Data for crystals of space group P3m1: density and basal-plane Drude plasma energy

Listed below are the density and basal-plane Drude plasma energy of 10 crystals of space group P3m1. All values were obtained from calculations with PBE in VASP 6.6.1.

```
crystal  density (g/cm³)  basal-plane Drude plasma energy (eV)
TaSi2C3            6.417                                   2.6
HfNbWC3           11.986                                   4.5
Al3NiCu            4.690                                   5.9
AlCu               5.361                                   5.7
TiAl2Ag            5.180                                   3.8
In3CoCu            8.251                                   4.5
NbCrN2             5.997                                   3.8
CrMoC              7.867                                   5.0
Nb2CN              6.418                                   3.6
Co2NiIr           12.620                                   6.2
```

Of the crystals listed, Co2NiIr has the highest basal-plane Drude plasma energy, at 6.2 eV, and TaSi2C3 the lowest, at 2.6 eV. In this set of crystals, the density shows no clear dependence on the basal-plane Drude plasma energy. Taken together, the 3 crystals that contain copper give a mean basal-plane Drude plasma energy of 5.4 eV, the remaining ones a mean of 4.2 eV. Volumes calculated with PBE are usually slightly larger than measured ones, so the densities come out slightly too low.